Point defects in crystals that contain potassium: defect formation energy and maximum gap near the Fermi level

None of the values in this table are measured. The defect formation energy and maximum gap near the Fermi level of these 6 point defects in crystals that contain potassium come from PBEsol calculations carried out in SIESTA 5.4.2.

```
crystal    crystal structure                                                                            defect  defect formation energy (eV)  max. gap near the Fermi level (eV)
KCd4P3                  R-3m               K vacancy, −3% biaxial strain in the (0001) plane, cell of 31 atoms                         2.201                                0.27
KH                 rock salt                                                 Cu interstitial, cell of 33 atoms                         2.084                                2.11
KNbO3                   Amm2  O vacancy (site 2 of 2), −1% biaxial strain in the (100) plane, cell of 29 atoms                         5.326                                1.62
K4SnTe4                P-43m                                                      Sn vacancy, cell of 35 atoms                         3.111                                0.85
K2TaNbO6              P4/mmm                                               Nb-on-Ta antisite, cell of 40 atoms                         0.806                                1.45
K4PtGeF12              P-3m1                                                  H interstitial, cell of 37 atoms                         0.138                                1.00
```

For this set of crystals, maximum gap near the Fermi level and defect formation energy appear to be unrelated. The highest defect formation energy in the table belongs to the O vacancy in KNbO3, at 5.326 eV, and the lowest to the H interstitial in K4PtGeF12, at 0.138 eV. Each defect is taken as neutral, and any atom added or removed is exchanged with the pure element.